### Distance to the site's neighbours and substitution energy for a set of gallium-doped crystals

For 11 gallium-doped crystals, we calculated the distance to the site's neighbours and substitution energy with PBE as implemented in Quantum ESPRESSO.

```
crystal  crystal structure                      defect  mean distance to neighbours (Å)  substitution energy (eV)
WSi2                I4/mmm  Ga-doped, cell of 27 atoms                           2.6599                      0.59
AlRu2Mo            Heusler  Ga-doped, cell of 32 atoms                           2.6526                      0.71
ZnHgTeS               Pmm2  Ga-doped, cell of 32 atoms                           2.5283                      0.64
Sn5C3                P-43m  Ga-doped, cell of 32 atoms                           2.4978                     -0.61
Si3Ge                 R-3m  Ga-doped, cell of 32 atoms                           2.4057                      0.52
Si6GeC                  R3  Ga-doped, cell of 32 atoms                           2.3049                     -0.01
ScN              rock salt  Ga-doped, cell of 32 atoms                           2.2441                      4.35
SiC                   R-3m  Ga-doped, cell of 28 atoms                           2.0399                      1.39
Si3GeO8               Cmmm  Ga-doped, cell of 24 atoms                           1.9403                      4.31
Si5GeN8                I-4  Ga-doped, cell of 28 atoms                           1.9208                      3.01
SiO2              P4_12_12  Ga-doped, cell of 24 atoms                           1.8358                      5.65
```

On the whole, the substitution energy and the distance to the site's neighbours move in opposite directions, with a higher substitution energy mostly matching a smaller distance to the site's neighbours. Ga-doped AlRu2Mo and Ga-doped Si6GeC run against this tendency. Ga-doped AlRu2Mo has the higher substitution energy of the two (0.71 eV against -0.01 eV), yet its distance to the site's neighbours is larger (2.6526 Å against 2.3049 Å).

We consider neutral defects only. Their energies are computed for atoms exchanged with the pure elements.